## Distance to the site's neighbours and maximum gap near the Fermi level of point defects in crystals that contain tungsten: calculated values

Calculations with PBEsol in GPAW gave the distance to the site's neighbours and maximum gap near the Fermi level for 15 point defects in crystals that contain tungsten, which are tabulated below.

| crystal | crystal structure | defect | mean distance to neighbours (Å) | max. gap near the Fermi level (eV) |
|---|---|---|---|---|
| W3MoO12 | P4 | F-doped, cell of 32 atoms | 2.0038 | 0.3 |
| Ba2CaWS6 | I4/m | La-doped, cell of 30 atoms | 3.1430 | 0.4 |
| W2MoSe2S4 | – | 25% Fe, sheet | 2.3238 | 0.5 |
| WO3 | P2_1/c | 4.17% N | 1.9367 | 0.7 |
| WMoS4 | – | 16.7% Ga, sheet | 2.4653 | 1.0 |
| WTe2 | – | 4.17% Sb, sheet | 2.7616 | 1.0 |
| WMoSe2S2 | – | 25% Cl, sheet | 2.4968 | 1.1 |
| W2MoSe3S3 | – | Cl-doped, sheet, cell of 27 atoms | 2.5238 | 1.3 |
| WSeS | – | 8.33% Bi, sheet | 2.8649 | 1.4 |
| W3Se5S | – | Sb-doped, sheet, cell of 36 atoms | 2.7616 | 1.5 |
| WMoTeS3 | – | 16.7% Ta, sheet | 2.4291 | 1.5 |
| WSe2 | – | V-doped, sheet, cell of 36 atoms | 2.4734 | 1.5 |
| W2Se3S | – | 16.7% As, sheet | 2.5619 | 1.6 |
| WS2 | – | As-doped, sheet, cell of 36 atoms | 2.5648 | 1.9 |
| ZnCdW2O8 | P2 | 12.5% F | 2.2844 | 2.8 |

The maximum gap near the Fermi level and the distance to the site's neighbours did not follow each other in any evident way.